Comparison of maximum zone-centre phonon frequency without LO shift, volume per atom and elastic constant C11 across crystals of space group P3m1

Calculations with SevenNet-0 in SevenNet 0.13.0 gave the maximum zone-centre phonon frequency without LO shift, volume per atom and elastic constant C11 of the 10 crystals of space group P3m1 shown below.

| crystal | max. phonon at Γ, no LO shift (cm⁻¹) | volume per atom (Å³) | C11 (GPa) |
|---|---|---|---|
| AlAuTe2 | 307 | 31.243 | 53.36 |
| Si7SnC8 | 860 | 11.204 | 334.61 |
| Cu2AgRu | 239 | 14.040 | 177.67 |
| SiC | 1018 | 10.496 | 390.15 |
| B6Sb5As | 585 | 17.629 | 187.03 |
| Ta2NbCN2 | 664 | 11.294 | 435.92 |
| ZnCd2HgTe4 | 156 | 34.746 | 48.70 |
| LuY2ScO6 | 574 | 12.943 | 236.72 |
| YAlN2 | 667 | 14.645 | 162.21 |
| Cd2AsCl | 201 | 31.217 | 51.37 |

The highest maximum zone-centre phonon frequency without LO shift in the table belongs to SiC (1018 cm⁻¹), the lowest to ZnCd2HgTe4 (156 cm⁻¹). Crystals with a higher maximum zone-centre phonon frequency without LO shift tend to have a smaller volume per atom. Compare B6Sb5As and Cu2AgRu. The maximum zone-centre phonon frequency without LO shift is higher for B6Sb5As (585 cm⁻¹) than for Cu2AgRu (239 cm⁻¹), while the volume per atom is larger for B6Sb5As (17.629 Å³) than for Cu2AgRu (14.040 Å³). Another case concerns YAlN2 and LuY2ScO6. The maximum zone-centre phonon frequency without LO shift is higher for YAlN2 (667 cm⁻¹ versus 574 cm⁻¹), and yet the volume per atom of YAlN2 (14.645 Å³) is larger than that of LuY2ScO6 (12.943 Å³). The 3 crystals that contain carbon have a mean maximum zone-centre phonon frequency without LO shift of 847 cm⁻¹, against 390 cm⁻¹ for the others.